The table lists the ionisation energy, electron affinity and minimum direct gap of 10 films that contain lead, calculated with rev-vdW-DF2 in Quantum ESPRESSO 7.5.

```
crystal                            film  ionisation energy (eV)  electron affinity (eV)  minimum direct gap (eV)
GePbTe2(11-20)   8 Å, Pb at the surface                    4.38                     3.9                    0.605
PbS(110)         8 Å, Pb at the surface                    4.82                     3.6                    1.369
PbSe(110)       13 Å, Pb at the surface                    4.89                     4.1                    0.862
SnPb2Se3(110)   13 Å, Sn at the surface                    5.13                     4.4                    0.818
PbSnS2(110)      8 Å, Sn at the surface                    5.17                     4.0                    1.273
GePbS2(110)      8 Å, Ge at the surface                    5.51                     4.7                    0.878
ZnPbS2(110)      8 Å, Zn at the surface                    5.76                     5.3                    0.812
Pb2Cl3F(001)      9 Å, F at the surface                    6.60                     2.8                    3.876
Pb2BrCl3(001)    9 Å, Br at the surface                    6.76                     3.7                    3.410
PbCl2(001)       9 Å, Cl at the surface                    6.93                     3.6                    3.672
```

Pb2Cl3F(001) has the largest minimum direct gap, 3.876 eV, while GePbTe2(11-20) has the smallest, 0.605 eV. Where the minimum direct gap is larger, the electron affinity is usually smaller. The tendency fails for GePbS2(110) and GePbTe2(11-20). Although GePbS2(110) has the larger minimum direct gap, 0.878 eV against 0.605 eV, its electron affinity of 4.7 eV is larger than the 3.9 eV of GePbTe2(11-20). Split by whether they contain chlorine, the crystals differ in mean minimum direct gap: 3.653 eV for those 3, 0.945 eV for the others.